**Effective hole masses of crystals that contain oxygen**

With PBE in VASP, the effective hole masses were calculated for 11 crystals that contain oxygen. The table collects the results. For the crystal structures, a prior relaxation with PBEsol was used. Of the listed quantities, only the mean atomic mass is not a calculated result, since the formula fixes it.

| crystal | structure | hole mass (mₑ) | mean atomic mass (u) |
|---|---|---|---|
| MgZnGe2O6 | R3 | 2.18 | 33.09 |
| Si3SnO8 | P3m1 | 2.16 | 27.58 |
| TiSi2O6 | C222 | 2.13 | 22.23 |
| WMoO6 | P2_1 | 1.66 | 46.97 |
| Mg3Cd2O5 | Immm | 1.54 | 37.77 |
| Ba3Sr2Ta2Nb2O15 | P3m1 | 1.47 | 57.29 |
| BaSr4Ta2Nb2O15 | P3m1 | 1.46 | 53.15 |
| Si3GeO8 | Cmmm | 1.26 | 23.74 |
| Sc2GaInO6 | P-6m2 | 1.20 | 37.04 |
| CaZrAl2O6 | P4/mmm | 0.78 | 28.13 |
| Ca2In2O5 | C2/c | 0.70 | 43.31 |

In this table, mean atomic mass and effective hole mass show no clear relation. The 3 crystals that contain silicon have a mean effective hole mass of 1.85 mₑ. For the others, the mean is 1.37 mₑ. Similar mean atomic mass (27.58 u for Si3SnO8, 28.13 u for CaZrAl2O6) goes here with a clearly different effective hole mass (2.16 mₑ and 0.78 mₑ). Of all entries, MgZnGe2O6 has the largest effective hole mass (2.18 mₑ) and Ca2In2O5 the smallest (0.70 mₑ).